Crystals of two elements: volume per atom and density

For 12 crystals of two elements, the volume per atom and density were calculated at the PBE level using VASP 6.6.1. The results are collected in the following table. The mean atomic mass is not a result of the calculations. It follows directly from the chemical formula.

```
crystal,structure,mean atomic mass (u),volume per atom (Å³),density (g/cm³)
ZrCl5,P-43m,45,49.00,2
CsSc2,P6/mmm,74,35.17,4
Zr2S,Immm,72,19.92,6
PtSe2,P4/mmm,118,20.96,9
In3S2,R-3m,82,31.74,4
Rb3Sr,I4/mmm,86,80.70,2
Pd2Ge,antifluorite,95,16.98,9
Nb2Cu,P6/mmm,83,16.56,8
Ge5S,F-43m,66,19.93,5
PdCl4,P4mm,50,39.46,2
Pt2C,P4_2/mnm,134,13.40,17
PN,Imm2,22,12.45,3
```

Crystals with a higher density tend to have a smaller volume per atom. An exception: PtSe2 has a higher density than PN (9 g/cm³ and 3 g/cm³), but the volume per atom of PtSe2, 20.96 Å³, is larger than that of PN, 12.45 Å³.

The larger volume per atom of PtSe2 would lower its density, but its mean atomic mass of 118 u, compared with 22 u for PN, raises it by more. Hence PtSe2 is the denser of the two. The largest volume per atom in the table belongs to Rb3Sr, with 80.70 Å³. The smallest belongs to PN, with 12.45 Å³. With PBE, volumes tend to be slightly too large, and densities correspondingly slightly too low.